**Computed volume per atom, bulk modulus and Young's modulus for crystals of space group R3**

This report covers 10 crystals of space group R3. Their volume per atom, bulk modulus and Young's modulus were obtained from SevenNet-0 calculations carried out in SevenNet 0.13.0 and are given in the following table. The column for mean atomic mass requires no calculation, since it is determined by the formula.

| crystal | volume per atom (Å³) | bulk modulus (GPa) | Young's modulus (GPa) | mean atomic mass (u) |
|---|---|---|---|---|
| Zn3TeS2 | 23.2 | 56.37 | 50.60 | 64.6 |
| AlGa2InS6 | 19.4 | 73.52 | 51.78 | 47.4 |
| La2TiBiO6 | 16.2 | 64.89 | 63.53 | 63.1 |
| V3AlO6 | 10.3 | 181.31 | 115.18 | 27.6 |
| Sc2FeBiO6 | 12.7 | 144.35 | 145.78 | 45.1 |
| Ti2AlGaO6 | 10.2 | 177.33 | 150.36 | 28.8 |
| MgZnSiGeO6 | 9.7 | 167.76 | 188.51 | 28.6 |
| Na3Ta2AgSb2O12 | 12.1 | 146.69 | 194.62 | 48.7 |
| YScAl2O6 | 10.3 | 172.66 | 236.11 | 28.4 |
| ZrHf3Mo2N6 | 11.3 | 246.52 | 253.50 | 75.2 |

The volume per atom ranges from 9.7 Å³ for MgZnSiGeO6 to 23.2 Å³ for Zn3TeS2. On the whole, bulk modulus and volume per atom move in opposite directions across the table, although individual crystals depart from this. This does not hold for ZrHf3Mo2N6 and MgZnSiGeO6. The bulk modulus is 246.52 GPa for ZrHf3Mo2N6 and 167.76 GPa for MgZnSiGeO6, while the volume per atom is 11.3 Å³ and 9.7 Å³, so the volume per atom of ZrHf3Mo2N6 is larger.